For 11 crystals of four elements, the volume per atom and formation energy given below were computed with VASP 6.6.1 at the PBEsol level. Unlike the other columns, the mean atomic mass is determined by the formula alone and not by the calculations.

\begin{tabular}{lrrrr}
\hline
crystal & structure & mean atomic mass (u) & volume per atom (Å³) & formation energy (eV/atom) \\
\hline
TiTaNbN3 & Pmm2 & 60.6 & 10.289 & -1.45 \\
ScFe2RuO6 & R3 & 35.4 & 10.364 & -1.75 \\
Hf4Ta2CN5 & P-3m1 & 96.5 & 11.148 & -1.54 \\
ScZr2CuO6 & I-42m & 38.7 & 12.254 & -2.72 \\
KNaNb2O6 & P4/mmm & 34.4 & 12.459 & -2.61 \\
KGaSiO4 & P6\_3 & 28.7 & 14.845 & -2.42 \\
CaFeAsF & P4/nmm & 47.5 & 15.127 & -1.86 \\
La2Al3Ga3Pt4 & P6/mmm & 112.4 & 18.163 & -0.92 \\
SrTaNiAs2 & I-4m2 & 95.4 & 20.105 & -0.63 \\
MgZnHgTe3 & C222\_1 & 112.2 & 31.852 & -0.44 \\
GaInHgTe4 & Aem2 & 127.9 & 32.654 & -0.25 \\
\hline
\end{tabular}

Of all entries, GaInHgTe4 shows the highest formation energy, −0.25 eV/atom, whereas the formation energy of ScZr2CuO6, −2.72 eV/atom, is the lowest. A higher formation energy is, for the most part, accompanied by a higher mean atomic mass. This tendency is not without exceptions. Although KGaSiO4 has the higher formation energy (−2.42 eV/atom against −2.72 eV/atom for ScZr2CuO6), its mean atomic mass of 28.7 u is lower than that of ScZr2CuO6, 38.7 u.